A computational survey of work function and density of states near the Fermi level in films with (10-10) faces

We report the work function and density of states near the Fermi level of 9 films with (10-10) faces. All values were obtained from PBE calculations performed with VASP. Structural relaxation preceded the present calculations and was carried out with LDA.

```
crystal              crystal structure                     film  work function (eV)  DOS within 0.2 eV of the Fermi level (states/eV per atom)
NiSe(10-10)                  NiAs type                   12.5 Å                 5.0                                                       0.63
MoP(10-10)                   NiAs type                    8.3 Å                 4.8                                                       0.65
Cu3Pt3Si2Sn4(10-10)                  –  11 Å, Si at the surface                 4.7                                                       0.45
CoRe3(10-10)                  P6_3/mmc                    9.2 Å                 4.7                                                       0.88
Cu3Pt3Ge2Sn4(10-10)                  –  11 Å, Ge at the surface                 4.5                                                       0.50
MnPdGe(10-10)                    P-62m                   10.0 Å                 4.5                                                       0.47
CuPtSn2(10-10)                       –  11 Å, Sn at the surface                 4.3                                                       0.46
Cu3Pt3Sn4Pb2(10-10)                  –  11 Å, Pb at the surface                 3.9                                                       0.46
Sc2VN3(10-10)                    P-3m1                    7.9 Å                 2.8                                                       0.45
```

Crystals with a higher density of states near the Fermi level tend to have a larger work function. A counterexample is given by CoRe3(10-10) and NiSe(10-10). With a density of states near the Fermi level of 0.88 states/eV per atom, CoRe3(10-10) exceeds NiSe(10-10) (0.63 states/eV per atom) in this respect, but its work function, 4.7 eV, is smaller than the 5.0 eV found for NiSe(10-10). Likewise, Cu3Pt3Ge2Sn4(10-10) does not follow the trend when compared with Cu3Pt3Si2Sn4(10-10): its density of states near the Fermi level is higher (0.50 states/eV per atom against 0.45 states/eV per atom), whereas its work function, at 4.5 eV, is smaller than the 4.7 eV of Cu3Pt3Si2Sn4(10-10). Separating the 4 crystals that contain platinum from the rest gives mean density of states near the Fermi level values of 0.47 states/eV per atom and 0.62 states/eV per atom, respectively.